Table of minimum direct gap and effective electron mass for crystals that contain germanium

The table lists the minimum direct gap and effective electron mass of 7 crystals that contain germanium, as calculated with optB88-vdW in CP2K. All structures had been relaxed with PBE before the values were calculated. Values of the mean atomic mass derive from the formula rather than from the calculations.

| crystal | structure | minimum direct gap (eV) | mean atomic mass (u) | electron mass (mₑ) |
|---|---|---|---|---|
| Ge5SnN8 | I-4 | 1.193 | 42.4 | 0.17 |
| HfGe5N8 | I-4 | 1.158 | 46.7 | 0.21 |
| Si13Ge | R3m | 1.442 | 31.3 | 0.27 |
| Ge2SnTeSe2 | P3m1 | 0.493 | 91.6 | 0.29 |
| Si4GeC5 | R3m | 3.065 | 24.5 | 0.31 |
| Si3Ge3N8 | R3 | 2.959 | 29.6 | 0.34 |
| Si4GeC5 | P3m1 | 3.432 | 24.5 | 0.39 |

Si4GeC5 (P3m1) has the largest effective electron mass of the table, 0.39 mₑ, and Ge5SnN8 the smallest, 0.17 mₑ. A tendency is seen for the minimum direct gap to be larger in crystals whose effective electron mass is larger. Ge2SnTeSe2 does not follow this tendency. Compared with Ge5SnN8, it has the larger effective electron mass (0.29 mₑ against 0.17 mₑ), but the smaller minimum direct gap (0.493 eV against 1.193 eV). The 4 crystals that contain silicon have a mean effective electron mass of 0.33 mₑ, the others one of 0.22 mₑ.